For 8 films with (110) faces, we calculated the density of states near the Fermi level and work function using PBEsol as implemented in GPAW 26.7.0, and the results are collected here. The crystal structures were relaxed beforehand with PBE.

```
crystal             crystal structure                    film  DOS within 0.2 eV of the Fermi level (states/eV per atom)  work function (eV)
Na3Y3InCd2Ag3(110)                  –  8 Å, Cd at the surface                                                        0.8                3.26
MgCd(110)                           –  8 Å, Cd at the surface                                                        0.4                3.91
GePb(110)                 zinc blende                   6.8 Å                                                        0.4                4.47
Li2GaPTe(110)                  P4/mmm                  10.2 Å                                                        0.2                4.60
VCo2Sn(110)                   Heusler                   4.3 Å                                                        1.2                4.62
Nb(110)                           bcc                  11.7 Å                                                        1.4                4.63
Al2CoRu(110)                  Heusler                   4.1 Å                                                        1.6                4.85
InAuPdPt(110)                    Pmm2                   7.1 Å                                                        0.3                4.94
```

We find no clear connection between the work function and the density of states near the Fermi level in this set.